Effective electron mass and band gap for a set of crystals that contain gallium

Here we compare 11 crystals that contain gallium. For each one the table gives the effective electron mass and band gap. The values come from LDA calculations in CP2K 2026.2. The geometries are those relaxed with r2SCAN, not with the method used for the values.

| crystal | structure | electron mass (mₑ) | band gap (eV) |
|---|---|---|---|
| Al2Ga2SbAs3 | Pmm2 | 0.13 | 0.35 |
| YSc2GaN4 | Cmmm | 0.21 | 0.40 |
| Al2Ga2InAs5 | Imm2 | 0.04 | 0.51 |
| ScGaIn2N4 | C2/m | 0.13 | 0.81 |
| Ga5As2P3 | C2 | 0.06 | 1.01 |
| AlGaIn2O6 | Cm | 0.21 | 1.34 |
| AlGaCu2O4 | Imm2 | 0.54 | 1.36 |
| Ga5B2N7 | R3m | 0.27 | 2.49 |
| Sc3Al3Ga2N8 | Pm | 0.31 | 2.76 |
| GaAlN2 | Cm | 0.25 | 2.95 |
| GaBN2 | P3m1 | 0.56 | 3.04 |

At the top of the effective electron mass scale stands GaBN2, with 0.56 mₑ. At the bottom stands Al2Ga2InAs5, with 0.04 mₑ. The band gap and the effective electron mass tend to rise together. A larger band gap usually goes with a larger effective electron mass.

An exception is Ga5As2P3 against YSc2GaN4: Ga5As2P3 has the larger band gap of the two (1.01 eV against 0.40 eV), yet its effective electron mass of 0.06 mₑ is smaller than that of YSc2GaN4 (0.21 mₑ). AlGaIn2O6 and AlGaCu2O4 match closely in band gap, at 1.34 eV and 1.36 eV. In effective electron mass they differ clearly, with 0.21 mₑ and 0.54 mₑ.